# Calculated band gap, maximum zone-centre phonon frequency without LO shift and Fermi velocity, crystals of space group P-4m2

We calculate band gap, maximum zone-centre phonon frequency without LO shift and Fermi velocity for 6 crystals of space group P-4m2 with LDA, running CP2K, and list the results below. LDA usually gives band gaps smaller than those measured.

```json
[
  {"crystal": "AlSbAs2", "band gap (eV)": 0.00, "max. phonon at Γ, no LO shift (cm⁻¹)": 323.45, "mean Fermi velocity (×10⁵ m/s)": 5.570},
  {"crystal": "MnFeTe2", "band gap (eV)": 0.00, "max. phonon at Γ, no LO shift (cm⁻¹)": 294.79, "mean Fermi velocity (×10⁵ m/s)": 4.091},
  {"crystal": "MoSiC2", "band gap (eV)": 0.00, "max. phonon at Γ, no LO shift (cm⁻¹)": 728.41, "mean Fermi velocity (×10⁵ m/s)": 3.911},
  {"crystal": "Ni2HN", "band gap (eV)": 0.00, "max. phonon at Γ, no LO shift (cm⁻¹)": 1510.07, "mean Fermi velocity (×10⁵ m/s)": 1.837},
  {"crystal": "Ni2NCl", "band gap (eV)": 0.00, "max. phonon at Γ, no LO shift (cm⁻¹)": 758.54, "mean Fermi velocity (×10⁵ m/s)": 1.533},
  {"crystal": "Ni2BrN", "band gap (eV)": 0.00, "max. phonon at Γ, no LO shift (cm⁻¹)": 619.70, "mean Fermi velocity (×10⁵ m/s)": 2.347}
]
```

The maximum zone-centre phonon frequency without LO shift spans from 294.79 cm⁻¹ for MnFeTe2 to 1510.07 cm⁻¹ for Ni2HN. We see a general tendency for a higher maximum zone-centre phonon frequency without LO shift to go with a lower Fermi velocity. Not every pair follows the pattern. For AlSbAs2 and MnFeTe2, the maximum zone-centre phonon frequencies without LO shift are 323.45 cm⁻¹ and 294.79 cm⁻¹, so AlSbAs2 has the higher maximum zone-centre phonon frequency without LO shift, yet the Fermi velocities are 5.570 ×10⁵ m/s and 4.091 ×10⁵ m/s, and the Fermi velocity of AlSbAs2 is the higher one.